Calculated values of the volume per atom and maximum zone-centre phonon frequency without LO shift are reported here for 13 crystals of space group P4/mmm. All calculations used PET-MAD-S 1.6 as implemented in UPET.

```
crystal,volume per atom (Å³),"max. phonon at Γ, no LO shift (cm⁻¹)"
BaSrZr2O6,14.532,752
Cs2CuBiF6,19.304,378
Al2PtRh,13.878,395
LiCu4As2P,18.849,508
NaTlSn2I6,46.776,126
ScP2S4I,24.543,347
Cs2LiLaCl6,31.496,279
TiAl2Cu,14.377,296
TiVC2,9.592,655
W3MoSe12,29.252,286
MoTeSe6,34.274,225
YInF6,19.127,573
RbIBr2,57.127,235
```

A larger volume per atom is, for the most part, accompanied by a lower maximum zone-centre phonon frequency without LO shift. The tendency does not hold for YInF6 compared with TiAl2Cu. Although the volume per atom of YInF6 is larger, 19.127 Å³ as opposed to 14.377 Å³, its maximum zone-centre phonon frequency without LO shift of 573 cm⁻¹ is higher than the 296 cm⁻¹ of TiAl2Cu. A further exception concerns BaSrZr2O6 and Al2PtRh. BaSrZr2O6 has the larger volume per atom (14.532 Å³ against 13.878 Å³), yet its maximum zone-centre phonon frequency without LO shift (752 cm⁻¹) is higher than that of Al2PtRh (395 cm⁻¹).

The calculations say nothing about whether each of these crystals can be produced. A number of them exist on paper only.